The table below lists density of states near the Fermi level and defect formation energy for 16 point defects in crystals that contain niobium. All values were calculated at the PBE level with VASP 6.6.1.

| crystal | crystal structure | defect | DOS within 0.4 eV of the Fermi level (states/eV per atom) | defect formation energy (eV) |
|---|---|---|---|---|
| NbMoN2 | P6_3/mmc | Nb-on-Mo antisite, cell of 32 atoms | 0.3 | -1.35 |
| Ta2NbN3 | P-6 | Ta-on-Nb antisite, cell of 36 atoms | 0.1 | 0.02 |
| NbW2 | I4/mmm | W-on-Nb antisite, −1.6% biaxial strain in the (001) plane, cell of 27 atoms | 0.4 | 0.13 |
| TiTa2Nb2C5 | Cm | C vacancy (site 4 of 5), cell of 29 atoms | 0.3 | 0.22 |
| ZrTiNbN3 | I4mm | Nb-on-Ti antisite, −1% biaxial strain in the (001) plane, cell of 30 atoms | 0.4 | 1.30 |
| Ti2NbN3 | Immm | N vacancy (site 1 of 2), cell of 29 atoms | 0.4 | 2.11 |
| HfTi2NbN4 | P3m1 | Hf vacancy, cell of 31 atoms | 0.3 | 2.18 |
| TaNbN2 | Cm | Nb vacancy (site 1 of 2), cell of 23 atoms | 0.2 | 3.16 |
| NbMo | Cmmm | Nb vacancy, cell of 31 atoms | 0.8 | 3.37 |
| Ti3NbAl2C2 | P3m1 | Nb interstitial, cell of 33 atoms | 0.5 | 3.82 |
| TaNb2VC3 | R3m | Nb vacancy (3-fold site), cell of 27 atoms | 0.5 | 3.88 |
| Ta5NbN6 | Cm | Ta vacancy (site 2 of 4), cell of 23 atoms | 0.2 | 4.02 |
| Nb2AsP | Imm2 | P vacancy, cell of 35 atoms | 0.4 | 4.29 |
| Ta3Nb2VN6 | P3 | Nb vacancy (6-fold site), cell of 35 atoms | 0.3 | 4.36 |
| HfTaNbC3 | P3m1 | Ta vacancy, cell of 23 atoms | 0.3 | 5.72 |
| BaSrNb2O6 | Fm-3m | Sr interstitial, cell of 31 atoms | 0.3 | 6.24 |

Of the crystals listed, the Sr interstitial in BaSrNb2O6 has the highest defect formation energy, at 6.24 eV, and the Nb-on-Mo antisite in NbMoN2 the lowest, at -1.35 eV. No clear dependence of the defect formation energy on the density of states near the Fermi level can be read from the table.